### Calculated ionisation energy, electron affinity and band gap of films that contain chlorine

Listed below are 6 films that contain chlorine with their ionisation energy, electron affinity and band gap. All values were calculated with PBE+D3(BJ) in VASP 6.6.1. The calculations were done on structures that had previously been relaxed with PBE.

| crystal | crystal structure | film | ionisation energy (eV) | electron affinity (eV) | band gap (eV) |
|---|---|---|---|---|---|
| K4NaCl5(100) | C2/m | 19.1 Å | 4.8 | 1.083 | 3.709 |
| CaHCl(11-20) | P6_3/mmc | 3.8 Å | 5.6 | 2.509 | 3.080 |
| Sr3Cl2F4(111) | – | 10 Å, Cl at the surface | 8.6 | 3.204 | 5.377 |
| Na2ClF(110) | P4/mmm | 13.3 Å | 6.7 | 1.718 | 4.972 |
| Sr2ClF3(11-20) | R3m | 6.3 Å | 6.1 | 1.395 | 4.732 |
| Cs2GaAgCl6(11-20) | P-3m1 | 14.8 Å | 5.6 | 3.344 | 2.289 |

- A tendency can be seen for the ionisation energy to be higher where the band gap is larger.
- An exception is seen with K4NaCl5(100) and Cs2GaAgCl6(11-20): K4NaCl5(100) has the larger band gap (3.709 eV against 2.289 eV), yet its ionisation energy (4.8 eV) is lower than that of Cs2GaAgCl6(11-20) (5.6 eV).
- The 3 crystals that contain fluorine have a mean ionisation energy of 7.1 eV, and the others one of 5.3 eV.